## Calculated maximum atomic spin moment and maximum gap near the Fermi level of selenium-doped crystals

Listed: maximum atomic spin moment and maximum gap near the Fermi level of 8 selenium-doped crystals. All values were calculated with r2SCAN+rVV10 in the unnamed plane-wave code.

| crystal | crystal structure | defect | max. spin moment of an atom (μB) | max. gap near the Fermi level (eV) |
|---|---|---|---|---|
| Y2C3N6 | C2/m | Se-doped, cell of 33 atoms | 0.13 | 1.1 |
| ZnAl2O4 | spinel | Se-doped, cell of 56 atoms | 0.37 | 2.7 |
| PbI2 | P3m1 | Se-doped, cell of 36 atoms | 0.30 | 2.4 |
| LiCl | Immm | Se-doped, +1.5% biaxial strain in the (110) plane, cell of 54 atoms | 0.49 | 4.9 |
| BiFeO3 | R3c | Se-doped, cell of 40 atoms | 3.90 | 1.3 |
| GaN | zinc blende | Se-doped, cell of 32 atoms | 0.42 | 0.8 |
| K2BrClO6 | R3m | Se-doped, cell of 40 atoms | 0.17 | 3.2 |
| ZnCN2 | I-42d | Se-doped, cell of 32 atoms | 0.17 | 1.3 |

- No tendency linking the maximum gap near the Fermi level to the maximum atomic spin moment can be made out from these values.
- Mean maximum atomic spin moment: 1.48 μB for the 3 crystals that contain oxygen, 0.30 μB for all others.
- Of all entries, the maximum atomic spin moment is largest for Se-doped BiFeO3, at 3.90 μB, and smallest for Se-doped Y2C3N6, at 0.13 μB.